# Computed work function and density of states near the Fermi level for sheets that contain tellurium

Below are calculated values for 6 sheets that contain tellurium. The table gives the work function and density of states near the Fermi level, computed with optB86b-vdW in VASP. Relaxation of the structures was done earlier, with PBE+D3(BJ).

```
crystal            form  work function (eV)  DOS within 0.2 eV of the Fermi level (states/eV per atom)
WTe2           2 layers               4.587                                                       0.19
W4Te7Se        2 layers               4.467                                                       0.22
WMoTe4         2 layers               4.622                                                       0.24
ZrTeSe     single layer               5.030                                                       0.27
HfTaTe2S2      2 layers               4.810                                                       0.51
VTe2           2 layers               4.793                                                       0.76
```

The work function is largest for ZrTeSe (5.030 eV) and smallest for W4Te7Se (4.467 eV). Crystals with a higher density of states near the Fermi level mostly have a larger work function as well. An exception to the trend: VTe2 has a higher density of states near the Fermi level than ZrTeSe (0.76 states/eV per atom against 0.27 states/eV per atom), but a smaller work function (4.793 eV against 5.030 eV). The 3 crystals that contain tungsten have a mean work function of 4.559 eV. The others have a mean of 4.878 eV.